Using the unnamed code and r2SCAN, the mean nearest-neighbour distances were calculated for 13 crystals of space group I-4m2, as listed in the table below. The column for the mean atomic mass is taken from the formula rather than from the calculations.

```
crystal,mean nearest-neighbour distance (Å),mean atomic mass (u)
TiTa2NbGe4,2.60,99.1
Zn2CdTe3,2.69,104.3
AlCuAg2,2.73,76.6
TlAuTe2,2.89,164.1
MgZn2Hg2Te5,2.73,119.4
GePb,2.94,139.9
ZrHfW2N4,2.19,86.7
ScPbSe2I,2.79,107.4
RuWN,2.07,99.6
Si2GeSnC2,2.08,45.3
GaGe,2.65,71.2
Ga3As2P,2.41,65.0
Si2Sn3C,2.44,70.7
```

The largest mean nearest-neighbour distance belongs to GePb, and the smallest to RuWN. As a rule, the mean atomic mass and the mean nearest-neighbour distance go up together here, though not in every case. RuWN does not fit this tendency. Its mean atomic mass is higher than that of GaGe (99.6 u against 71.2 u), yet its mean nearest-neighbour distance is smaller (2.07 Å against 2.65 Å). TiTa2NbGe4 and RuWN have nearly the same mean atomic mass (99.1 u and 99.6 u) but clearly different mean nearest-neighbour distances (2.60 Å and 2.07 Å).

Calculations of this kind do not show whether all of these crystals can actually be made, and some of them exist only on paper.